Results for single layers that contain sulfur: net spin moment per atom and density of states near the Fermi level

The following table presents the net spin moment per atom and density of states near the Fermi level of 11 single layers that contain sulfur, as calculated with PBE using VASP. The atomic positions and cell shapes were taken from earlier relaxations carried out with PBEsol.

| crystal | net moment per atom (μB) | DOS within 0.2 eV of the Fermi level (states/eV per atom) |
|---|---|---|
| VSnS4 | 0.123 | 0.4 |
| ReW2MoSeS7 | 0.075 | 0.4 |
| CrNiS2Br2 | 0.458 | 0.4 |
| VW2Se2S4 | 0.058 | 0.4 |
| V3Se4S2 | 0.157 | 0.6 |
| HfTiVS6 | 0.112 | 0.4 |
| ZrTiVS6 | 0.102 | 0.5 |
| VSeS | 0.305 | 0.4 |
| HfVS4 | 0.171 | 0.4 |
| Mn2P2Te3S3 | 0.855 | 0.4 |
| ZrVS4 | 0.167 | 0.5 |

Of all the entries, Mn2P2Te3S3 shows the largest net spin moment per atom (0.855 μB), while VW2Se2S4 shows the smallest net spin moment per atom (0.058 μB). The values given here reveal no systematic dependence of the density of states near the Fermi level on the net spin moment per atom. A comparison of averages gives a mean net spin moment per atom of 0.149 μB for the 8 crystals that contain vanadium, against 0.463 μB for all other entries.